The table lists the volume per atom, static permittivity, maximum zone-centre phonon frequency without LO shift and electronic permittivity of 11 crystals of two elements. All values were calculated with AM05 in VASP.

```
crystal     structure  volume per atom (Å³)  static relative permittivity  max. phonon at Γ, no LO shift (cm⁻¹)  electronic relative permittivity
AlN         rock salt                   8.3                            18                                   469                             5.156
GeN2             Pa-3                   8.7                            15                                  1006                             7.374
BaSe        rock salt                  35.7                            14                                   102                             5.348
MgS         NiAs type                  17.5                            14                                   411                             5.484
BSb       zinc blende                  17.9                            12                                   600                            11.198
BAs       zinc blende                  13.6                            10                                   694                             9.798
NaI         rock salt                  34.2                             8                                   103                             3.333
Li2S     antifluorite                  15.4                             8                                   375                             3.871
NaBr        rock salt                  27.0                             7                                   125                             2.837
BeO          P4_2/mnm                   7.2                             7                                   966                             3.029
BN        zinc blende                   5.9                             7                                  1052                             4.623
```

Crystals with a larger volume per atom mostly have a lower maximum zone-centre phonon frequency without LO shift. The trend has exceptions. One is BSb. Its volume per atom is 17.9 Å³, above the 15.4 Å³ of Li2S. But its maximum zone-centre phonon frequency without LO shift, 600 cm⁻¹, is higher than the 375 cm⁻¹ of Li2S.